## Density and formation energy of crystals of space group Cm

I calculated the density and formation energy of 8 crystals of space group Cm with rVV10, using the unnamed code, and collected the results in the table below.

| crystal | density (g/cm³) | formation energy (eV/atom) |
|---|---|---|
| TiSn2TeSeS4 | 4.54 | -0.612 |
| Mo5Te2Se8 | 6.74 | -0.503 |
| GaIn5Se6 | 5.19 | -0.485 |
| ScBiSb2Te6 | 6.17 | -0.400 |
| Bi2TeSe2 | 7.20 | -0.315 |
| Al2Ga4As3I3 | 4.43 | -0.298 |
| Ge2SnSb6Te9S3 | 5.68 | -0.199 |
| Ge7SnTe8 | 5.71 | -0.126 |

I could not find a clear link between the density and the formation energy in these data. I find the highest formation energy for Ge7SnTe8 (-0.126 eV/atom) and the lowest formation energy for TiSn2TeSeS4 (-0.612 eV/atom).